For 6 films that contain vanadium, the work function, net spin moment per atom and density of states near the Fermi level were calculated with r2SCAN, using VASP 6.6.1. The table collects the results. The crystal structures had been relaxed with PBE before these calculations.

| crystal | crystal structure | film | work function (eV) | net moment per atom (μB) | DOS within 0.2 eV of the Fermi level (states/eV per atom) |
|---|---|---|---|---|---|
| VAl3(100) | I4/mmm | 3.8 Å | 4.52 | 0.50 | 0.7 |
| VNi2S2(10-11) | – | 8 Å, V at the surface | 3.76 | 0.34 | 0.6 |
| VO2(001) | P4_2/mnm | 5.7 Å | 5.22 | 0.33 | 0.4 |
| VSi2(0001) | P6_422 | 8.5 Å | 4.09 | 0.29 | 0.4 |
| TiVO4(010) | Cmmm | 13.2 Å | 5.85 | 0.17 | 0.3 |
| Sr2VO4(001) | I4/mmm | 19.2 Å | 2.13 | 0.14 | 0.3 |

Averaged over the 3 crystals that contain oxygen, the density of states near the Fermi level is 0.3 states/eV per atom. For the remaining crystals it is 0.6 states/eV per atom. There is a tendency for the net spin moment per atom to be larger in crystals whose density of states near the Fermi level is higher.